Table of densities for crystals that contain oxygen

We calculated the densities of 13 crystals that contain oxygen with PBE, using the unnamed code. The table collects the results. Unlike the other columns, the mean atomic mass is taken from the formula alone.

| crystal | structure | mean atomic mass (u) | density (g/cm³) |
|---|---|---|---|
| CO2 | I-42d | 15 | 3.1 |
| Be3Cd2O3 | P3m1 | 37 | 4.3 |
| BiO5 | P6/mmm | 48 | 4.7 |
| SnO2 | Ama2 | 50 | 3.6 |
| SnO2 | P6/mmm | 50 | 4.1 |
| Sr2NbO2 | P6/mmm | 60 | 2.5 |
| La2O3 | P4/mmm | 65 | 4.4 |
| CdSb2O2 | P6/mmm | 78 | 5.8 |
| LuAg3O3 | P3m1 | 78 | 7.9 |
| Cd3NiO | Pm-3m | 82 | 7.5 |
| Cd2BiO2 | P4mm | 93 | 7.1 |
| LaHfO | Cmmm | 111 | 9.3 |
| PbO | NiAs type | 112 | 10.3 |

The density ranges from 2.5 g/cm³ for Sr2NbO2 up to 10.3 g/cm³ for PbO. Crystals with a higher density mostly have a higher mean atomic mass too. Sr2NbO2 and Be3Cd2O3 are one counterexample. The density of Be3Cd2O3 (4.3 g/cm³) is higher than that of Sr2NbO2 (2.5 g/cm³), but the mean atomic mass of Be3Cd2O3 (37 u) is lower than that of Sr2NbO2 (60 u). Heavier atoms would raise the density of Sr2NbO2, but they are spread out more, 40.0 Å³ per atom against 14.6 Å³ for Be3Cd2O3. Since density is mean atomic mass over volume per atom, Sr2NbO2 ends up the less dense crystal. A further exception is LuAg3O3 compared with Cd2BiO2. By density, LuAg3O3 comes out ahead with 7.9 g/cm³ against 7.1 g/cm³. Its mean atomic mass is nonetheless lower, 78 u against 93 u. Cd2BiO2 is less dense than LuAg3O3 despite its heavier atoms. The whole effect comes from the volume per atom, 21.8 Å³ for Cd2BiO2 and 16.4 Å³ for LuAg3O3, because density is mean atomic mass over that volume.